# Exercise on crystals that contain bismuth: elastic constant C44, elastic constant C13 and elastic constant C12

For this exercise we calculated the elastic constant C44, elastic constant C13 and elastic constant C12 of 17 crystals that contain bismuth with PET-OMAD-S, using UPET, and collected the results in the table. The column with the mean atomic mass comes straight from the formula, not from the calculations. These results do not establish that each crystal can be made. Some of the structures here exist only on paper.

<table>
<tr><th>crystal</th><th>C44 (GPa)</th><th>mean atomic mass (u)</th><th>C13 (GPa)</th><th>C12 (GPa)</th></tr>
<tr><td>YGaBiN3 (P3m1)</td><td>39.3</td><td>68</td><td>81.1</td><td>183</td></tr>
<tr><td>VBi2SbO8 (I-4)</td><td>28.6</td><td>60</td><td>84.2</td><td>139</td></tr>
<tr><td>Ti2TaBi (P4/mmm)</td><td>52.0</td><td>121</td><td>80.0</td><td>111</td></tr>
<tr><td>Hf3Bi2S3 (P-62m)</td><td>37.7</td><td>131</td><td>46.5</td><td>71</td></tr>
<tr><td>Y4Pd4SiBi (P4/m)</td><td>35.9</td><td>102</td><td>79.7</td><td>70</td></tr>
<tr><td>Pb2Bi (P6_3/mmc)</td><td>0.9</td><td>208</td><td>24.2</td><td>54</td></tr>
<tr><td>ZrCu2Bi2 (P-3m1)</td><td>8.1</td><td>127</td><td>19.4</td><td>47</td></tr>
<tr><td>AlGa2Bi3 (P-3m1)</td><td>8.9</td><td>132</td><td>40.4</td><td>46</td></tr>
<tr><td>CaPb2Bi2 (P-3m1)</td><td>9.5</td><td>174</td><td>23.9</td><td>40</td></tr>
<tr><td>BiSe3 (P4/mmm)</td><td>7.8</td><td>111</td><td>37.0</td><td>36</td></tr>
<tr><td>In2BiAs (I-42d)</td><td>25.1</td><td>128</td><td>33.9</td><td>35</td></tr>
<tr><td>BaSrHgBi2 (P3m1)</td><td>20.2</td><td>169</td><td>15.6</td><td>32</td></tr>
<tr><td>Mg12BiAs6P (R-3m)</td><td>30.3</td><td>49</td><td>29.7</td><td>28</td></tr>
<tr><td>LiBi6Se8 (R-3)</td><td>9.8</td><td>126</td><td>27.9</td><td>22</td></tr>
<tr><td>In5BiSb4 (I-4m2)</td><td>27.4</td><td>127</td><td>34.0</td><td>21</td></tr>
<tr><td>LiBi (P4/mmm)</td><td>9.7</td><td>108</td><td>20.7</td><td>13</td></tr>
<tr><td>RbMgBi (P4/nmm)</td><td>8.8</td><td>106</td><td>10.7</td><td>9</td></tr>
</table>

Of the crystals in the table, VBi2SbO8 has the highest elastic constant C13, 84.2 GPa, and RbMgBi has the lowest, 10.7 GPa. In most cases, the crystal with the higher elastic constant C12 also has the higher elastic constant C13. ZrCu2Bi2 and In5BiSb4 go against this. The elastic constant C12 is higher for ZrCu2Bi2 (47 GPa) than for In5BiSb4 (21 GPa), whereas the elastic constant C13 of ZrCu2Bi2, 19.4 GPa, is lower than that of In5BiSb4, 34.0 GPa. Compare Hf3Bi2S3 and Y4Pd4SiBi. The elastic constant C12 hardly differs (71 GPa against 70 GPa), while the elastic constant C13 differs clearly (46.5 GPa against 79.7 GPa).